**Table of crystals that contain nitrogen with elastic constant C11 and shear modulus**

For 15 crystals that contain nitrogen I calculated the elastic constant C11 and shear modulus with PET-MAD-S 1.6+D3(BJ), using UPET, and collected the results in the table below.

| crystal | structure | C11 (GPa) | shear modulus (GPa) |
|---|---|---|---|
| Sc4AlN5 | I4/mmm | 452 | 179.54 |
| Y2Sc3Al2N7 | R3m | 377 | 143.13 |
| Sc2InN3 | P-3m1 | 408 | 134.96 |
| Sc2GaN3 | P-3m1 | 446 | 130.59 |
| AlN | wurtzite | 385 | 127.21 |
| Al5GaN6 | P31m | 382 | 124.69 |
| Y2ScInN4 | I-4m2 | 330 | 116.72 |
| YAlN2 | R-3m | 353 | 113.59 |
| GaN | wurtzite | 353 | 109.93 |
| YAlInN3 | P3m1 | 353 | 105.29 |
| SiBPN4 | R3 | 450 | 92.04 |
| LuSc3N4 | P-43m | 165 | 43.69 |
| Zr3Si3N8 | P-6 | 141 | 37.91 |
| InBAsN | P-6m2 | 332 | 33.76 |
| Sn3N4 | P6_3/m | 146 | 30.08 |

The elastic constant C11 ranges from 141 GPa for Zr3Si3N8 up to 452 GPa for Sc4AlN5. On the whole, elastic constant C11 and shear modulus rise together here. Where the elastic constant C11 is higher, the shear modulus is usually higher as well. For SiBPN4 and Y2Sc3Al2N7, the elastic constant C11 is 450 GPa and 377 GPa, and the shear modulus is 92.04 GPa and 143.13 GPa. Here the crystal with the higher elastic constant C11 has the lower shear modulus, against the tendency. Sc4AlN5 and SiBPN4 have nearly the same elastic constant C11 (452 GPa and 450 GPa), but their shear modulus differs clearly: 179.54 GPa against 92.04 GPa.